Bulk modulus, longitudinal speed of sound, Poisson's ratio and Young's modulus of crystals that contain sulfur

Calculation setup: PET-OMAD-S, code UPET 0.3.1. The table gives bulk modulus, longitudinal speed of sound, Poisson's ratio and Young's modulus for 13 crystals that contain sulfur.

| crystal | structure | bulk modulus (GPa) | longitudinal speed of sound (km/s) | Poisson's ratio | Young's modulus (GPa) |
|---|---|---|---|---|---|
| MgPb2S3 | P-3m1 | 60.1 | 4.1 | 0.24 | 94 |
| HfS2 | P2_1/c | 68.0 | 4.3 | 0.24 | 107 |
| Y4P3S | Pm-3m | 97.2 | 6.2 | 0.25 | 146 |
| W2MoS8O | Cmmm | 78.7 | 5.8 | 0.29 | 101 |
| LaY3S4 | Pm-3m | 93.0 | 5.2 | 0.33 | 94 |
| MgZn4Hg3S8 | R3m | 65.2 | 4.2 | 0.34 | 62 |
| LiIn2BiSeS | Imm2 | 32.9 | 3.0 | 0.34 | 31 |
| Cd4Te2SeS | Pm | 46.2 | 3.4 | 0.36 | 38 |
| Cd6SeS5 | P31m | 58.9 | 4.0 | 0.37 | 44 |
| Cd2Hg2Te2SeS | Pmm2 | 46.4 | 3.1 | 0.38 | 34 |
| Hg5Se2S3 | I-4m2 | 53.9 | 3.0 | 0.38 | 38 |
| Cd2Hg6SeS7 | Cm | 57.2 | 3.3 | 0.39 | 39 |
| HgS | P6_3mc | 58.7 | 3.2 | 0.39 | 37 |

Mean Poisson's ratio: 0.38 for the 5 crystals that contain mercury, 0.30 for the remaining ones. Crystals with a higher Young's modulus tend to have a lower Poisson's ratio, though not without exceptions. Cd2Hg6SeS7 goes against this: its Young's modulus is higher than that of LiIn2BiSeS (39 GPa against 31 GPa), yet its Poisson's ratio is higher (0.39 against 0.34).